### Minimum direct gaps for a set of crystals of two elements

This table lists the minimum direct gaps of 11 crystals of two elements, which I calculated with GLLB-SC in GPAW 26.7.0. I took the crystal structures as relaxed with rev-vdW-DF2 and did not relax them again. Note on the mean atomic mass: it is derived from the formula, not from the calculations.

| crystal | structure | minimum direct gap (eV) | mean atomic mass (u) |
|---|---|---|---|
| HBr | Cmc2_1 | 7.78 | 40.5 |
| PbI2 | P6_3mc | 3.70 | 153.7 |
| TlI | Cmcm | 3.48 | 165.6 |
| SnO | Pmn2_1 | 3.14 | 67.4 |
| GaN | Fmm2 | 2.66 | 41.9 |
| GeH2 | P4_32_12 | 2.38 | 24.9 |
| GeS | Cmcm | 1.46 | 52.3 |
| BAs | P3m1 | 1.15 | 42.9 |
| GeTe | Cmcm | 0.94 | 100.1 |
| PtS2 | CdI2 type | 0.85 | 86.4 |
| GeTe | Ibam | 0.52 | 100.1 |

Across this table, the mean atomic mass shows no clear dependence on the minimum direct gap. In this table HBr reaches the largest minimum direct gap, 7.78 eV, while GeTe (Ibam) has the smallest minimum direct gap, 0.52 eV. Averaged over the 4 crystals that contain germanium, the minimum direct gap is 1.32 eV. For the rest it is 3.25 eV.